## Calculated elastic constant C11, maximum zone-centre phonon frequency without LO shift and shear modulus of crystals of four elements

The following table gives calculated values of the elastic constant C11, maximum zone-centre phonon frequency without LO shift and shear modulus for 12 crystals of four elements. All calculations were carried out with PBEsol in the unnamed plane-wave code.

```
crystal	C11 (GPa)	max. phonon at Γ, no LO shift (cm⁻¹)	shear modulus (GPa)
Cs4ZrGeCl12 (R-3m)	19.88	332	6.0
GaTlCu2S4 (I-42m)	99.12	353	28.4
TiZnCu2S4 (I-42m)	107.88	411	19.8
AlGaIn2S6 (R3)	144.42	361	31.9
GaInCu2O4 (P-3m1)	188.69	723	44.1
Al5Ni2PtRu2 (P4/mmm)	264.48	383	89.8
Ti3Al2RuN2 (P3m1)	282.21	605	98.2
Al3GaInN5 (R3m)	329.67	826	93.6
Ba2TaGaO6 (P4/mmm)	331.35	707	102.8
V3WSi2C2 (P3m1)	338.57	672	122.0
LaTaSi2O8 (I-4m2)	356.28	1029	71.5
TiVCN (P4mm)	559.95	693	202.9
```

As a tendency, the maximum zone-centre phonon frequency without LO shift increased along with the elastic constant C11 across the table. This did not hold for V3WSi2C2 and GaInCu2O4. The elastic constant C11 of V3WSi2C2 was higher (338.57 GPa against 188.69 GPa), while its maximum zone-centre phonon frequency without LO shift was lower (672 cm⁻¹ against 723 cm⁻¹). A further exception was TiVCN. Its elastic constant C11 (559.95 GPa) was higher than that of Al3GaInN5 (329.67 GPa), yet its maximum zone-centre phonon frequency without LO shift (693 cm⁻¹) was lower than the 826 cm⁻¹ found for Al3GaInN5. Averaged over the 3 crystals that contain oxygen, the maximum zone-centre phonon frequency without LO shift came to 820 cm⁻¹, against 515 cm⁻¹ for the remaining crystals. Of all the crystals listed, LaTaSi2O8 had the highest maximum zone-centre phonon frequency without LO shift and Cs4ZrGeCl12 the lowest.